For this report I calculated the effective electron mass and effective hole mass of 9 crystals of four elements with PBE+D3(BJ), using SIESTA, and the results are collected in the table. The crystal structures used here had already been relaxed with PBEsol. The column with the mean atomic mass only depends on the formula, so it is not a calculated result.

```
crystal       structure  mean atomic mass (u)  electron mass (mₑ)  hole mass (mₑ)
AlGaInAs3          Fdd2                  72.7               0.050             0.1
Sr2Li2TeC        Pmn2_1                  54.8               0.195             0.5
InGaZnO4            R3m                  44.8               0.195             1.1
CsRbPb2Br6       P4/mmm                 111.2               0.195             0.1
Cs4SnPb3Cl12      Im-3m                  84.9               0.234             0.2
Al4Ga4AsP7         P3m1                  42.4               0.318             0.3
Mg2SiGeO6            Cc                  24.5               0.435             3.8
Cs2RbInF6         Fm-3m                  58.0               0.509             1.9
Mg2Hg2OF6          Pmmn                  52.7               0.521             3.3
```

I split the table into the 3 crystals that contain oxygen and the rest. The first group has a mean effective hole mass of 2.7 mₑ, the second one of 0.5 mₑ. As far as I can see, the effective hole mass tends to be larger where the effective electron mass is larger, with some exceptions. An example that breaks the pattern is Cs4SnPb3Cl12 compared with Sr2Li2TeC. Its effective electron mass (0.234 mₑ) is larger than that of Sr2Li2TeC (0.195 mₑ), and still its effective hole mass (0.2 mₑ) is smaller than the 0.5 mₑ of Sr2Li2TeC.